# Minimum direct gaps of crystals of two elements

Calculations with evGW0@PBEsol in VASP give the minimum direct gaps of the 9 crystals of two elements listed in the table below. All crystal structures were first relaxed with a different method, namely r2SCAN, and then used in these calculations. The mean atomic mass in the table is not a result of the calculations. It follows directly from the formula.

\begin{tabular}{lrrr}
\hline
crystal & structure & mean atomic mass (u) & minimum direct gap (eV) \\
\hline
MgO & CsCl type & 20.2 & 6.17 \\
MgO & zinc blende & 20.2 & 6.34 \\
BP & R-3m & 20.9 & 3.26 \\
TeO3 & R-3c & 43.9 & 3.35 \\
SiGe & Pmma & 50.4 & 1.14 \\
AlSe & Pnnm & 53.0 & 2.55 \\
ZnTe & zinc blende & 96.5 & 2.33 \\
ZnTe & wurtzite & 96.5 & 2.34 \\
ZnTe & P6\_422 & 96.5 & 1.20 \\
\hline
\end{tabular}

The largest minimum direct gap in the table belongs to MgO (zinc blende) (6.34 eV), the smallest to SiGe (1.14 eV). Crystals with a higher mean atomic mass tend to have a smaller minimum direct gap, though the rule is not without exceptions. ZnTe (wurtzite) is an exception: its mean atomic mass is higher than that of SiGe (96.5 u against 50.4 u), yet its minimum direct gap is larger, 2.34 eV against 1.14 eV. Among the 3 crystals that contain oxygen, the mean minimum direct gap is 5.29 eV. The remaining crystals have a mean of 2.14 eV.